**Mean nearest-neighbour distance, Poisson's ratio, longitudinal speed of sound and formation energy of crystals that contain zirconium**

Calculations with SevenNet-0 in SevenNet 0.13.0 yielded the mean nearest-neighbour distance, Poisson's ratio, longitudinal speed of sound and formation energy of 8 crystals that contain zirconium, which are listed below.

\begin{tabular}{lrrrrr}
\hline
crystal & structure & mean nearest-neighbour distance (Å) & Poisson's ratio & longitudinal speed of sound (km/s) & formation energy (eV/atom) \\
\hline
Zr3Tl & Pm-3n & 2.929 & 0.427 & 3.6 & -0.0713 \\
ZrTaMo & Cmmm & 2.772 & 0.445 & 4.0 & 0.0165 \\
ZrTaW2 & P2/m & 2.770 & 0.454 & 3.7 & 0.0372 \\
ZrNiSn & P-62m & 2.698 & 0.407 & 4.4 & -0.6032 \\
Ba8ZrHfO12 & R-3 & 2.380 & 0.292 & 4.5 & -2.8749 \\
Ba3ZrSn2O9 & Cmmm & 2.265 & 0.255 & 6.2 & -2.5913 \\
ZrSiC2 & P3m1 & 1.981 & 0.363 & 7.7 & -0.1154 \\
Zr2SiSnO8 & I-4m2 & 1.860 & 0.352 & 7.2 & -2.6807 \\
\hline
\end{tabular}

The longitudinal speed of sound ranges from 3.6 km/s for Zr3Tl to 7.7 km/s for ZrSiC2. The data indicate an inverse tendency: where the mean nearest-neighbour distance is larger, the longitudinal speed of sound is mostly lower. Not all crystals follow this pattern. The mean nearest-neighbour distance is larger for ZrTaMo (2.772 Å) than for ZrTaW2 (2.770 Å), whereas the longitudinal speed of sound of ZrTaMo (4.0 km/s) is higher than that of ZrTaW2 (3.7 km/s).